Crystals of four elements: mean nearest-neighbour distance, Young's modulus and Poisson's ratio

Below you will find 8 crystals of four elements. Their mean nearest-neighbour distance, Young's modulus and Poisson's ratio were computed with r2SCAN in VASP.

| crystal | structure | mean nearest-neighbour distance (Å) | Young's modulus (GPa) | Poisson's ratio |
|---|---|---|---|---|
| AlGaInSb3 | P6_3mc | 2.697 | 70.7 | 0.265 |
| SrGe2PbO6 | Fm-3m | 2.072 | 313.8 | 0.229 |
| Th2AsPTe2 | P-4m2 | 3.082 | 97.7 | 0.293 |
| Cs8TeSeS2 | C2/m | 3.578 | 12.9 | 0.341 |
| TiPbBi2O6 | R3 | 2.099 | 34.4 | 0.432 |
| Zr2HfAlN | Cmcm | 2.383 | 244.6 | 0.232 |
| HfSi2SnO8 | Cmmm | 1.838 | 362.9 | 0.271 |
| CdHg2Te2S | P3m1 | 2.699 | 36.1 | 0.362 |

If you compare pairs of crystals, the one with the higher Poisson's ratio mostly has the lower Young's modulus. Not every pair follows this. For HfSi2SnO8 the Poisson's ratio is 0.271 and the Young's modulus is 362.9 GPa. For Zr2HfAlN they are 0.232 and 244.6 GPa. So the higher Poisson's ratio here comes with the higher Young's modulus.